Crystals that contain barium: calculated volume per atom, reflectance at 589 nm, density and median optical transition energy

We report the volume per atom, reflectance at 589 nm, density and median optical transition energy of 9 crystals that contain barium. All values were obtained from SCAN calculations performed with VASP 6.6.1.

| crystal | volume per atom (Å³) | reflectance at 589 nm (%) | density (g/cm³) | median optical transition energy (eV) |
|---|---|---|---|---|
| BaTiO3 (P4mm) | 13.01 | 18.8 | 5.95 | 7.02 |
| BaTa2Bi2O9 (I4/mmm) | 13.62 | 18.5 | 9.24 | 6.69 |
| Ba3PbO4 (Amm2) | 20.47 | 17.1 | 6.93 | 6.55 |
| Ba3SnO4 (Amm2) | 20.11 | 16.5 | 6.14 | 7.02 |
| Ba2SnO4 (I4/mmm) | 16.39 | 11.9 | 6.62 | 8.99 |
| BaHfSb2O8 (P-3m1) | 17.63 | 9.8 | 5.39 | 8.61 |
| BaHfN2O8 (P-3m1) | 13.24 | 8.8 | 4.93 | 10.30 |
| BaHfAs2O8 (P-3m1) | 16.09 | 8.3 | 5.11 | 10.22 |
| BaHfP2O8 (P-3m1) | 14.85 | 7.0 | 4.71 | 11.94 |

A higher reflectance at 589 nm is, for the most part, accompanied by a lower median optical transition energy. A counterexample is given by BaTiO3 and Ba3PbO4. With a reflectance at 589 nm of 18.8 %, BaTiO3 exceeds Ba3PbO4 (17.1 %) in this respect, but its median optical transition energy, 7.02 eV, is higher than the 6.55 eV found for Ba3PbO4. The series BaHfN2O8 10.30 eV, BaHfP2O8 11.94 eV, BaHfAs2O8 10.22 eV, BaHfSb2O8 8.61 eV, which differs only in one element of the same group, shows no uniform trend in median optical transition energy.